Maximum atomic spin moment, change in volume per atom and distance to the site's neighbours of point defects in crystals that contain copper

The maximum atomic spin moment, change in volume per atom and distance to the site's neighbours below were calculated for 14 point defects in crystals that contain copper with PBEsol, using Quantum ESPRESSO.

```
crystal,crystal structure,defect,max. spin moment of an atom (μB),change in volume (%),mean distance to neighbours (Å)
RbCuO,I4/mmm,8.33% N,0.32,0.85,1.7828
CaCu2O2,I4_1/amd,25% Co,1.65,4.04,1.7949
Cu2O,Pn-3m,"Co-doped, cell of 24 atoms",1.68,-0.42,1.8031
MgCu2O3,Pmmn,12.5% Fe,2.70,0.95,1.8629
YCuO2,R-3m,"Mg-doped, cell of 28 atoms",0.04,0.49,1.9214
AlInCu2O4,P-6m2,12.5% N,0.39,0.98,1.9553
YCuSO,Pmm2,"N-doped, +1.6% biaxial strain in the (001) plane, cell of 32 atoms",0.27,0.32,2.0771
AlCuO2,R-3m,"Cd-doped, cell of 28 atoms",0.11,5.34,2.2096
Cr2CuSe4,spinel,"Zn-doped, cell of 28 atoms",2.65,1.48,2.4068
Co5Cu,P-62m,25% Ni,1.69,-0.41,2.4446
CoCu2,I4/mmm,25% Fe,2.55,0.02,2.4933
ZnCu,CsCl type,25% Fe,1.20,-1.71,2.5023
CoCu5,P-3m1,5% Pd,1.71,1.67,2.5384
TaCu3S4,P-43m,"Cl-doped, cell of 32 atoms",0.24,0.62,2.6407
```

Across these crystals, distance to the site's neighbours and maximum atomic spin moment do not follow each other in any clear way. MgCu2O3 with 12.5% Fe tops the table in maximum atomic spin moment with 2.70 μB, while Mg-doped YCuO2 is at the bottom with 0.04 μB.